The maximum shift of a host atom and defect formation energy of point defects in crystals that contain aluminium

This table contains 12 point defects in crystals that contain aluminium together with their maximum shift of a host atom and defect formation energy. None of the values were taken from elsewhere, since I calculated all of them with MACE-MPA-0 in MACE.

```
crystal      crystal structure                                                                      defect  max. shift of a host atom (Å)  defect formation energy (eV)
Al2AsP                    P3m1                                                 P vacancy, cell of 35 atoms                          0.314                         3.710
GaAl3As4                  Amm2                                           Ga interstitial, cell of 65 atoms                          0.143                         1.862
AlNi                      R-3m      Al vacancy, +1.6% biaxial strain in the (0001) plane, cell of 31 atoms                          0.083                         1.827
Al3CoCuIr                 P4mm           Co-on-Al antisite (next to 6 Al, 4 Co and 4 Ir), cell of 24 atoms                          0.061                         1.679
AlIn2Sb2As                P3m1                 In-on-Sb antisite (next to 3 Al and 1 In), cell of 24 atoms                          0.113                         1.175
Al4GaSb5                  Imm2                           Sb-on-Al antisite (site 1 of 2), cell of 30 atoms                          0.206                         1.136
TaAl10Cu                   R-3                                            C interstitial, cell of 37 atoms                          0.124                         0.851
MnAlGe                  P4/nmm                                         Mn-on-Al antisite, cell of 24 atoms                          0.077                         0.779
Al3InN4                   P3m1                                            O interstitial, cell of 33 atoms                          0.656                         0.600
BaHfAl4                    R3m  Al-on-Hf antisite, +1% biaxial strain in the (111) plane, cell of 24 atoms                          0.473                         0.550
Li2AlAg                  F-43m                                         Ag-on-Al antisite, cell of 32 atoms                          0.132                         0.243
Al10Co3PtRh                 Pm           Pt-on-Co antisite (next to 8 Al, 1 Co and 1 Rh), cell of 30 atoms                          0.102                        -0.652
```

For these crystals, knowing the defect formation energy does not tell me much about the maximum shift of a host atom. Averaged over the 3 crystals that contain arsenic, the defect formation energy is 2.249 eV. For the remaining crystals the average is 0.779 eV. I found the highest defect formation energy for the P vacancy in Al2AsP, at 3.710 eV, while the lowest belongs to the Pt-on-Co antisite in Al10Co3PtRh, at -0.652 eV.

The defects are neutral, and their energies are for atoms exchanged with the pure elements.